The following table holds formation energy, band gap and density of 16 crystals of space group Cm, as computed with PBE+D3 in CP2K.

\begin{tabular}{lrrr}
\hline
crystal & formation energy (eV/atom) & band gap (eV) & density (g/cm³) \\
\hline
LuAlGaInO6 & -2.41 & 2.02 & 6.828 \\
AlGa3O6 & -2.16 & 2.41 & 5.249 \\
AlGa2InO6 & -1.97 & 1.69 & 5.493 \\
MgZn2Cd3O6 & -1.42 & 0.33 & 5.639 \\
AlGa2InS6 & -0.76 & 1.00 & 3.873 \\
BaSr3Hg2Bi4 & -0.67 & 0.00 & 7.271 \\
AlGa2InSe6 & -0.54 & 0.37 & 5.243 \\
Bi4TeSe3S2 & -0.35 & 0.29 & 7.213 \\
Bi4TeSeS4 & -0.35 & 0.46 & 6.903 \\
AlGa2SbAs2 & -0.32 & 0.39 & 4.781 \\
BiSbSe3 & -0.27 & 0.18 & 6.629 \\
Ga2InSbAs2 & -0.26 & 0.00 & 5.332 \\
Hg3SeS2 & -0.20 & 0.00 & 7.594 \\
AlGaInSb3 & -0.16 & 0.15 & 5.035 \\
Si3GeC2 & 0.17 & 0.00 & 3.814 \\
GePb3C2 & 1.20 & 0.00 & 8.692 \\
\hline
\end{tabular}

Down one group of the periodic table the band gap decreases step by step: AlGa2InO6 1.69 eV, AlGa2InS6 1.00 eV, AlGa2InSe6 0.37 eV. The formation energy and the band gap tend to move in opposite directions: a higher formation energy usually comes with a smaller band gap. Not every pair follows the pattern. For AlGa2SbAs2 and BaSr3Hg2Bi4, the formation energies are -0.32 eV/atom and -0.67 eV/atom, so AlGa2SbAs2 has the higher formation energy, yet the band gaps are 0.39 eV and 0.00 eV, and the band gap of AlGa2SbAs2 is the larger one. The comparison of Bi4TeSeS4 with MgZn2Cd3O6 yields a further exception. Here Bi4TeSeS4 shows the higher formation energy, -0.35 eV/atom against -1.42 eV/atom for MgZn2Cd3O6, and still its band gap is larger, namely 0.46 eV rather than 0.33 eV. Among these crystals, 4 contain oxygen. Their band gap averages 1.61 eV, while the rest average 0.24 eV. PBE+D3 usually gives band gaps smaller than those measured.